# Crystals that contain boron: Poisson's ratio and Debye temperature

For 10 crystals that contain boron, the table gives the Poisson's ratio and Debye temperature, as calculated with PET-OMAD-S in UPET.

| crystal | Poisson's ratio | elastic Debye temperature (K) |
|---|---|---|
| B2SbP (P-4m2) | 0.2165 | 576.2 |
| Nb6B3C (Amm2) | 0.2283 | 618.3 |
| InB2P3 (I-4m2) | 0.2738 | 515.8 |
| B8P7N (P3m1) | 0.1664 | 1046.6 |
| TiVB2 (Amm2) | 0.1677 | 921.7 |
| MgNi3B (Pm-3m) | 0.3247 | 468.5 |
| Mg2HfB6 (R-3m) | 0.1688 | 812.7 |
| Hf3NbB8 (P6/mmm) | 0.1569 | 685.8 |
| B3SbAsP (P3m1) | 0.2020 | 592.9 |
| GaB2SbAs2 (I-4m2) | 0.2375 | 411.6 |

In most cases, the crystal with the higher Poisson's ratio has the lower Debye temperature. An exception: the Poisson's ratio of TiVB2 is higher than that of Hf3NbB8 (0.1677 against 0.1569), but its Debye temperature is higher (921.7 K against 685.8 K). The highest Poisson's ratio belongs to MgNi3B, at 0.3247. The lowest belongs to Hf3NbB8, at 0.1569.